Density of states near the Fermi level, maximum shift of a host atom, outward shift of the neighbours and defect formation energy of point defects in crystals that contain carbon

VASP calculations at the PBEsol level gave the density of states near the Fermi level, maximum shift of a host atom, outward shift of the neighbours and defect formation energy of the 10 point defects in crystals that contain carbon listed here.

```
crystal,crystal structure,defect,DOS within 0.4 eV of the Fermi level (states/eV per atom),max. shift of a host atom (Å),mean outward shift of neighbours (Å),defect formation energy (eV)
SnGeSiC,P3m1,"Sn vacancy (site 2 of 3), cell of 35 atoms",0.144,2.276,-0.13,-1.26
Si3C,P3m1,"C-on-Si antisite (site 3 of 9), cell of 36 atoms",0.234,0.516,-0.35,-0.59
WSiC2,P3m1,"Si-on-W antisite (site 1 of 2), cell of 32 atoms",0.310,0.268,-0.22,-0.31
YC2,I4/mmm,"C vacancy, cell of 23 atoms",0.240,0.501,-0.50,0.49
HfTiNbC3,P3m1,"Nb-on-Hf antisite, cell of 24 atoms",0.277,0.034,-0.03,0.68
ZrTa2C3,Immm,"C vacancy (site 2 of 2), cell of 29 atoms",0.288,0.133,0.09,0.73
Hf4C3N,R-3m,"C vacancy (site 1 of 2), cell of 31 atoms",0.204,0.073,0.06,2.00
Zr3Hf3CN5,P2/m,"N vacancy (site 3 of 3), cell of 23 atoms",0.300,0.052,0.04,3.37
Hf2TiCN2,P-3m1,"Ti vacancy, cell of 23 atoms",0.205,0.100,0.10,3.89
Ti4CN3,R-3m,"Ti vacancy (next to 3 C and 3 N), cell of 31 atoms",0.314,0.086,0.06,5.90
```

The outward shift of the neighbours is largest for the Ti vacancy in Hf2TiCN2 (0.10 Å) and smallest for the C vacancy in YC2 (-0.50 Å). The defect formation energy tends to be higher where the outward shift of the neighbours is larger. The Sn vacancy in SnGeSiC runs against this: its outward shift of the neighbours is larger than that of the C vacancy in YC2 (-0.13 Å against -0.50 Å), but its defect formation energy is lower (-1.26 eV against 0.49 eV). The 4 crystals that contain nitrogen have a mean outward shift of the neighbours of 0.07 Å, the others one of -0.19 Å.

Defect energies are given for neutral defects, with atoms exchanged with the pure elements.